# Table of formation energy, mean nearest-neighbour distance, elastic constant C33 and Young's modulus, crystals that contain iodine

Below are 13 crystals that contain iodine with their formation energy, mean nearest-neighbour distance, elastic constant C33 and Young's modulus. Each value was computed in UPET at the PET-OMAD-S level.

| crystal | formation energy (eV/atom) | mean nearest-neighbour distance (Å) | C33 (GPa) | Young's modulus (GPa) |
|---|---|---|---|---|
| SrLi4Se2I2 (P4/mmm) | −1.3703 | 2.6786 | 40.29 | 30.1 |
| Rb3I2Br (P4/mmm) | −1.6540 | 3.6725 | 30.72 | 20.0 |
| Cu2AuI3 (P3m1) | −0.1457 | 2.5916 | 82.24 | 33.7 |
| LiAlPI (R3m) | −0.1732 | 2.4093 | 37.18 | 22.6 |
| Mg2CdPI2Cl (P4/mmm) | −0.7533 | 2.8078 | 100.74 | 78.3 |
| CsAu3IN (P3m1) | 0.0977 | 2.4060 | 10.72 | 16.0 |
| Cs2GeSnI6 (P4/m) | −1.0304 | 3.1472 | 43.41 | 23.3 |
| Li2HgI4 (P-42m) | −0.9495 | 2.7462 | 16.59 | 11.9 |
| Cs2SnPbI6 (P4/m) | −1.1163 | 3.2618 | 40.62 | 16.9 |
| CsSnI2Br (P4/mmm) | −1.1617 | 3.2139 | 45.86 | 19.7 |
| K3I2Br (P4/mmm) | −1.6198 | 3.5645 | 36.30 | 16.9 |
| CsCuICl (P4/mmm) | −0.4743 | 2.9293 | 88.11 | 17.5 |
| RbAu3IN (P3m1) | 0.1266 | 2.3965 | 14.01 | 18.8 |

A larger mean nearest-neighbour distance usually goes with a lower formation energy in this table. Compare Cs2GeSnI6 and SrLi4Se2I2. Cs2GeSnI6 has the larger mean nearest-neighbour distance, 3.1472 Å against 2.6786 Å. Its formation energy, −1.0304 eV/atom, is still higher than the −1.3703 eV/atom of SrLi4Se2I2. Likewise, CsCuICl does not follow the tendency when set against Li2HgI4. Its mean nearest-neighbour distance is 2.9293 Å, while Li2HgI4 has 2.7462 Å. So CsCuICl has the larger mean nearest-neighbour distance. Its formation energy of −0.4743 eV/atom is still higher than the −0.9495 eV/atom of Li2HgI4.